For 11 crystals with the wurtzite structure, the band gaps were calculated with WC using FLEUR, and the values are given below. The structures used here had been relaxed beforehand with PBE. The mean atomic mass is included for reference and follows from the formula rather than from the calculations.

```
crystal	band gap (eV)	mean atomic mass (u)
InSb	0.000	118.3
HgS	0.000	116.3
CdSe	0.405	95.7
InAs	0.000	94.9
InP	0.374	72.9
InN	0.000	64.4
ZnS	1.913	48.7
GaN	1.642	41.9
MgS	3.208	28.2
BeO	7.281	12.5
BN	5.045	12.4
```

Among the crystals, 4 contain indium. Their mean band gap is 0.093 eV, against 2.785 eV for the remainder. A tendency is seen for the band gap to fall as the mean atomic mass rises: a higher mean atomic mass mostly goes with a smaller band gap. Against the trend, a higher mean atomic mass is found for CdSe than for InN (95.7 u and 64.4 u), whereas the band gap of CdSe is larger: 0.405 eV, compared with 0.000 eV.